# Table of work function and surface energy for films with (110) faces that contain ruthenium

This table holds calculated work function and surface energy for 12 films with (110) faces that contain ruthenium. The method is PBEsol, the program Quantum ESPRESSO.

```
crystal	crystal structure	film	work function (eV)	surface energy (J/m²)
Al2CoRu(110)	P4/mmm	4.1 Å	4.81	2.59
RuSi(110)	CsCl type	8.2 Å	5.00	1.95
TiTaRu2(110)	Heusler	6.6 Å	4.66	2.55
HfRu(110)	CsCl type	13.6 Å	4.38	2.56
TaAlRu2(110)	P4/mmm	6.5 Å	4.77	2.73
Al4Co3Ru(110)	P4/mmm	4.1 Å	4.81	2.57
Ga2RhRu(110)	Heusler	10.6 Å	4.84	1.91
Al2CuRu(110)	P4/mmm	4.3 Å	4.79	1.92
TiAlNiRu(110)	P4mm	8.6 Å	4.59	2.11
AlRu2Mo(110)	Heusler	6.4 Å	4.76	2.48
TiNbRu2(110)	Heusler	8.7 Å	4.56	2.38
VRuSi(110)	half-Heusler	6.0 Å	4.31	2.17
```

No clear link between surface energy and work function appears in these data.